Below are the gap between filled and empty levels, distance to the site's neighbours and maximum atomic spin moment of 7 point defects in crystals that contain scandium, obtained from PBE calculations in the unnamed plane-wave code.

| crystal | crystal structure | defect | gap between filled and empty levels (eV) | mean distance to neighbours (Å) | max. spin moment of an atom (μB) |
|---|---|---|---|---|---|
| Sc3GaO6 | R-3 | Cd-doped, cell of 40 atoms | 0.000 | 2.251 | 0.092 |
| ScPO4 | I-4 | Zn-doped, cell of 24 atoms | 0.000 | 1.932 | 0.087 |
| ScAlIn2N4 | P-42m | 12.5% Cd | 0.044 | 2.248 | 0.119 |
| YSc5In2N8 | R3m | Si-doped, cell of 48 atoms | 0.049 | 2.644 | 0.145 |
| ScGaO3 | Cm | Hg-doped, cell of 30 atoms | 0.082 | 2.359 | 0.161 |
| ScInN2 | R-3m | Fe-doped, cell of 32 atoms | 0.095 | 2.271 | 3.575 |
| YScTa2O8 | P2 | 12.5% F | 0.136 | 2.244 | 0.141 |

Ordered by gap between filled and empty levels, the crystals fall roughly into the same order of maximum atomic spin moment. The trend does not hold for YScTa2O8 with 12.5% F relative to Hg-doped ScGaO3. The gap between filled and empty levels is larger for YScTa2O8 with 12.5% F (0.136 eV) than for Hg-doped ScGaO3 (0.082 eV), while the maximum atomic spin moment is smaller for YScTa2O8 with 12.5% F (0.141 μB) than for Hg-doped ScGaO3 (0.161 μB).